# Band gap, density and mean nearest-neighbour distance of crystals that contain silver: calculated values

This table collects band gap, density and mean nearest-neighbour distance for 8 crystals that contain silver, all obtained from TPSSh calculations in VASP 6.6.1.

| crystal | band gap (eV) | density (g/cm³) | mean nearest-neighbour distance (Å) |
|---|---|---|---|
| CaMgInAgSe4 (I-4) | 2.1 | 4.2 | 2.6327 |
| AlCd2AgTe4 (I-42m) | 1.6 | 5.4 | 2.7134 |
| AlCd2AgS4 (I-42m) | 2.2 | 4.3 | 2.3790 |
| AlCd2AgSe4 (I-42m) | 1.6 | 5.2 | 2.5062 |
| GaAgO2 (R-3m) | 1.5 | 7.2 | 2.0254 |
| NaGa2AgTe4 (I-4) | 1.4 | 4.9 | 2.7101 |
| GaAgTe2 (I-42d) | 1.0 | 5.8 | 2.6844 |
| Mg2InAgSe4 (I-42m) | 2.0 | 4.4 | 2.6005 |

The band gap and the density tend to move in opposite directions. Where the band gap is larger, the density is mostly lower. One exception is AlCd2AgTe4 against NaGa2AgTe4: AlCd2AgTe4 has the larger band gap (1.6 eV against 1.4 eV), yet its density is higher (5.4 g/cm³ against 4.9 g/cm³). Mean band gap: 1.3 eV for the 3 crystals that contain gallium, 1.9 eV for the rest.